**Sulfur-doped crystals that contain tellurium and their calculated gap between filled and empty levels and substitution energy**

Listed below are 6 sulfur-doped crystals that contain tellurium together with their gap between filled and empty levels and substitution energy. These quantities were computed at the PBE level, and Quantum ESPRESSO 7.5 was used for all calculations.

```json
[
  {"crystal": "Cd5Te4Se", "crystal structure": "Cm", "defect": "S-doped, cell of 30 atoms", "gap between filled and empty levels (eV)": 0.47, "substitution energy (eV)": -0.25},
  {"crystal": "MgCdTe2", "crystal structure": "P-4m2", "defect": "S-doped, cell of 32 atoms", "gap between filled and empty levels (eV)": 1.32, "substitution energy (eV)": -0.54},
  {"crystal": "Zn4TeSe3", "crystal structure": "P-43m", "defect": "S-doped, cell of 32 atoms", "gap between filled and empty levels (eV)": 1.03, "substitution energy (eV)": -0.80},
  {"crystal": "Bi2Te3", "crystal structure": "–", "defect": "S-doped, sheet, cell of 35 atoms", "gap between filled and empty levels (eV)": 0.90, "substitution energy (eV)": -0.06},
  {"crystal": "Cd4Te3Se", "crystal structure": "P3m1", "defect": "S-doped, cell of 32 atoms", "gap between filled and empty levels (eV)": 0.28, "substitution energy (eV)": -0.24},
  {"crystal": "Mg2BeCd2Te5", "crystal structure": "R3m", "defect": "S-doped, cell of 30 atoms", "gap between filled and empty levels (eV)": 1.26, "substitution energy (eV)": -0.84}
]
```

- The smallest gap between filled and empty levels is obtained for S-doped Cd4Te3Se, with 0.28 eV, and the largest for S-doped MgCdTe2, with 1.32 eV.
- On the whole, crystals with a higher substitution energy are found to have a smaller gap between filled and empty levels.
- An exception is found for S-doped MgCdTe2 and S-doped Zn4TeSe3. The substitution energy of S-doped MgCdTe2 is higher (-0.54 eV against -0.80 eV), yet its gap between filled and empty levels is larger (1.32 eV against 1.03 eV).
- A mean gap between filled and empty levels of 0.59 eV is obtained for the 3 crystals that contain selenium, and one of 1.16 eV for the remaining crystals.

The energies reported for the defects, which are all neutral, correspond to the exchange of atoms with the pure elements.